# Computed maximum zone-centre phonon frequency without LO shift, shear modulus, Debye temperature and elastic constant C33 of selected crystals that contain lithium

This table gives calculated values of the maximum zone-centre phonon frequency without LO shift, shear modulus, Debye temperature and elastic constant C33 for 7 crystals that contain lithium. All calculations were carried out with MACE-MPA-0 in MACE 0.3.16.

```
crystal             max. phonon at Γ, no LO shift (cm⁻¹)  shear modulus (GPa)  elastic Debye temperature (K)  C33 (GPa)
LiLa2ZnTl2 (P-6m2)                                299.21                23.37                          189.7         42
Li6BiAs (P4/mmm)                                  400.97                25.25                          319.9         43
LiGaS2 (I-42d)                                    358.43                23.68                          349.5         63
LiAlS2 (P3m1)                                     559.58                18.42                          369.6         66
Li8IrO6 (P6_3cm)                                  699.42                29.89                          433.0         78
LiCuH2 (P4/mmm)                                  1562.05                39.86                          541.7         93
BaLi4N2 (I4_1/amd)                                630.90                21.42                          357.5        105
```

If the crystals are compared in pairs, the one with the higher Debye temperature usually also has the higher maximum zone-centre phonon frequency without LO shift. LiGaS2 and Li6BiAs go against this tendency. The Debye temperature is higher for LiGaS2 (349.5 K) than for Li6BiAs (319.9 K), whereas the maximum zone-centre phonon frequency without LO shift of LiGaS2, 358.43 cm⁻¹, is lower than that of Li6BiAs, 400.97 cm⁻¹.